For 11 point defects in crystals that contain tin we computed the maximum gap near the Fermi level, distance to the site's neighbours and change in volume per atom with PBEsol in VASP 6.6.1, and the results are collected in the table.

| crystal | crystal structure | defect | max. gap near the Fermi level (eV) | mean distance to neighbours (Å) | change in volume (%) |
|---|---|---|---|---|---|
| Si7SnC8 | R3m | 4.76% P | 0.35 | 1.8358 | -0.26 |
| SnSe2O6 | Pa-3 | Ge-doped, cell of 36 atoms | 3.09 | 1.8994 | -4.43 |
| Ge5SnN8 | R-3m | C-doped, cell of 28 atoms | 0.89 | 2.0439 | 0.87 |
| HfGe2SnO8 | I-4 | 6.25% F | 1.92 | 2.0675 | 3.22 |
| RbKSn2O3 | R-3m | In-doped, cell of 28 atoms | 0.75 | 2.1003 | 0.86 |
| SnC | P6_3mc | N-doped, cell of 32 atoms | 0.32 | 2.1976 | 0.33 |
| Si5SnC6 | P3m1 | 5.56% P | 0.75 | 2.2151 | 3.17 |
| SnO2 | rutile | F-doped, +2% biaxial strain in the (001) plane, cell of 24 atoms | 0.41 | 2.2367 | 1.71 |
| Si4GeSnN8 | Pm | 6.25% S | 2.22 | 2.2583 | 3.53 |
| HfSiSn2O8 | Cmmm | P-doped, cell of 24 atoms | 0.57 | 2.2634 | 3.89 |
| SnSiO4 | Cmmm | Cl-doped, cell of 24 atoms | 0.75 | 2.5202 | 10.05 |

- The largest change in volume per atom belongs to Cl-doped SnSiO4 (10.05 %), the smallest change in volume per atom to Ge-doped SnSe2O6 (-4.43 %).
- A larger change in volume per atom is usually found in the crystals with a larger distance to the site's neighbours, although not in every case.
- The tendency does not hold for N-doped SnC and C-doped Ge5SnN8. The distance to the site's neighbours of N-doped SnC is larger, 2.1976 Å compared with 2.0439 Å, but its change in volume per atom, 0.33 %, is smaller than that of C-doped Ge5SnN8, 0.87 %.
- A further exception is F-doped SnO2 compared with HfGe2SnO8 with 6.25% F: F-doped SnO2 has the larger distance to the site's neighbours (2.2367 Å against 2.0675 Å), yet its change in volume per atom is smaller (1.71 % against 3.22 %).
- If we split the table into the 5 crystals that contain silicon and the rest, the mean change in volume per atom comes out at 4.08 % and 0.43 % respectively.